### The work function, surface energy, band gap and density of states near the Fermi level of films that contain indium, calculated

Calculated values of work function, surface energy, band gap and density of states near the Fermi level follow for 18 films that contain indium. Method: PBEsol. Program: VASP 6.6.1.

| crystal | crystal structure | film | work function (eV) | surface energy (J/m²) | band gap (eV) | DOS within 0.2 eV of the Fermi level (states/eV per atom) |
|---|---|---|---|---|---|---|
| InCu2Au2Sn(100) | I4mm | 4.0 Å | 4.37 | 1.0 | 0.00 | 0.448 |
| LaInPt(10-10) | P-62m | 13.2 Å | 2.93 | 1.2 | 0.00 | 0.780 |
| InNi2Sb(100) | Pmn2_1 | 5.8 Å | 4.60 | 1.3 | 0.00 | 0.653 |
| InC(0001) | P6_3/mmc | 12.5 Å | 4.44 | 0.5 | 0.00 | 0.354 |
| In2CuAu3(110) | P4mm | 10.0 Å | 4.67 | 0.6 | 0.00 | 0.336 |
| InCuAgSn(11-20) | P3m1 | 8.5 Å | 4.29 | 0.5 | 0.00 | 0.338 |
| LaIn3(111) | Cu3Au type | 10.9 Å | 3.57 | 0.8 | 0.00 | 0.545 |
| In2AuSb2(001) | P2/c | 5.7 Å | 3.97 | 0.4 | 0.00 | 0.455 |
| InNiPdSb(100) | Pmn2_1 | 3.6 Å | 4.32 | 1.0 | 0.00 | 0.664 |
| InHg2(100) | I4/mmm | 9.2 Å | 4.22 | 0.4 | 0.00 | 0.351 |
| InPt2As(100) | Pmn2_1 | 7.4 Å | 4.63 | 1.2 | 0.00 | 0.380 |
| GaIn2Te3(100) | C2/m | 19.2 Å | 4.37 | 0.3 | 0.00 | 0.431 |
| AlIn2Sb2N(100) | I-4m2 | 4.1 Å | 4.48 | 0.4 | 0.00 | 0.161 |
| Ga2InSb2As(100) | I-4m2 | 5.5 Å | 4.39 | 0.2 | 0.00 | 0.367 |
| ZrHfIn2(010) | P2_1/m | 6.1 Å | 4.25 | 1.5 | 0.00 | 0.979 |
| InAuO2(10-10) | R-3m | 5.7 Å | 5.76 | 1.3 | 0.00 | 0.675 |
| Li4InAg2Bi(11-20) | R3m | 4.6 Å | 3.53 | 0.7 | 0.00 | 0.322 |
| LiInCuAu(110) | F-43m | 4.4 Å | 3.79 | 0.9 | 0.00 | 0.543 |

The density of states near the Fermi level and the surface energy broadly rise together in this table. One exception: GaIn2Te3(100) has a higher density of states near the Fermi level than Li4InAg2Bi(11-20), 0.431 states/eV per atom against 0.322 states/eV per atom, but a lower surface energy, 0.3 J/m² against 0.7 J/m².

A further exception is LaIn3(111) against InPt2As(100). Its density of states near the Fermi level is higher, 0.545 states/eV per atom to 0.380 states/eV per atom, but its surface energy, 0.8 J/m², is lower than the 1.2 J/m² of InPt2As(100). InCu2Au2Sn(100) and In2AuSb2(001) have nearly the same density of states near the Fermi level (0.448 states/eV per atom and 0.455 states/eV per atom) but clearly different surface energy: 1.0 J/m² against 0.4 J/m². The surface energy ranges from 0.2 J/m² for Ga2InSb2As(100) to 1.5 J/m² for ZrHfIn2(010).